We calculate the change in volume per atom, distance to the site's neighbours, substitution energy and density of states near the Fermi level of 12 phosphorus-doped crystals with LDA, using CP2K 2026.2, and collect the results in the table below.

```
crystal      crystal structure                     defect  change in volume (%)  mean distance to neighbours (Å)  substitution energy (eV)  DOS within 0.4 eV of the Fermi level (states/eV per atom)
Si3GeC2                  I-4m2  P-doped, cell of 30 atoms                 -0.29                            2.220                     -0.82                                                       0.14
TeS3                     Im-3m  P-doped, cell of 32 atoms                 -2.38                            2.473                     -0.45                                                       0.52
Si3Ge2Sn2C3               P3m1  P-doped, cell of 30 atoms                  3.81                            2.212                     -0.23                                                       0.10
SiSn                      P3m1  P-doped, cell of 24 atoms                 -2.49                            2.560                     -0.10                                                       0.17
Si4Ge3C                    R3m  P-doped, cell of 32 atoms                 -0.45                            1.830                      0.02                                                       0.12
SiGe3Sn2                  P3m1  P-doped, cell of 24 atoms                 -0.52                            2.502                      0.15                                                       0.14
Si2Ge5Sn                  P3m1  P-doped, cell of 32 atoms                 -0.27                            2.402                      0.27                                                       0.13
ZrMo3Te8                    Pm  P-doped, cell of 24 atoms                 -0.33                            2.451                      0.42                                                       0.53
GeSn                      P3m1  P-doped, cell of 24 atoms                 -0.10                            2.541                      0.43                                                       0.18
Bi3Se4                    R-3m  P-doped, cell of 28 atoms                 -0.91                            2.935                      0.48                                                       0.36
Si4GeC                    P3m1  P-doped, cell of 24 atoms                 -0.44                            2.018                      1.06                                                       0.16
Bi2Se                    P-3m1  P-doped, cell of 36 atoms                 -1.22                            2.947                      1.39                                                       0.59
```

P-doped Bi2Se has the largest distance to the site's neighbours in the table, 2.947 Å, and P-doped Si4Ge3C has the smallest, 1.830 Å. In general, a higher density of states near the Fermi level goes with a larger distance to the site's neighbours in this table. The tendency breaks for P-doped ZrMo3Te8 and P-doped SiSn. With 0.53 states/eV per atom against 0.17 states/eV per atom, the density of states near the Fermi level of P-doped ZrMo3Te8 is higher, yet its distance to the site's neighbours (2.451 Å) is smaller than that of P-doped SiSn (2.560 Å). The trend also fails for P-doped Si4GeC and P-doped Si2Ge5Sn. Here P-doped Si4GeC reaches a higher density of states near the Fermi level than P-doped Si2Ge5Sn does (0.16 states/eV per atom and 0.13 states/eV per atom), while the distance to the site's neighbours of P-doped Si4GeC is smaller than that of P-doped Si2Ge5Sn (2.018 Å and 2.402 Å). The 4 crystals that contain carbon have a mean distance to the site's neighbours of 2.070 Å. The others average 2.601 Å.

The defects here are neutral, and the pure elements serve as the reference for the exchanged atoms.